Band gaps of crystals with the zinc-blende structure

This entry covers 10 crystals with the zinc-blende structure. Their band gaps were calculated with SCAN, using GPAW 26.7.0. PBEsol was used for the preceding structure relaxation. Mean atomic masses are taken from the formulas.

\begin{tabular}{lrr}
\hline
crystal & mean atomic mass (u) & band gap (eV) \\
\hline
TaAs & 128 & 0.00 \\
NbC & 52 & 0.00 \\
CuI & 95 & 1.64 \\
ZnO & 41 & 1.05 \\
CdO & 64 & 0.00 \\
ZnTe & 96 & 1.66 \\
AlSb & 74 & 1.42 \\
CdSe & 96 & 0.96 \\
GaAs & 72 & 0.68 \\
CuCl & 49 & 0.98 \\
\hline
\end{tabular}

Knowing the mean atomic mass of a crystal in this table says little about its band gap. A similar mean atomic mass does not mean a similar band gap. CuI has 95 u and 1.64 eV, while CdSe has 96 u and 0.96 eV.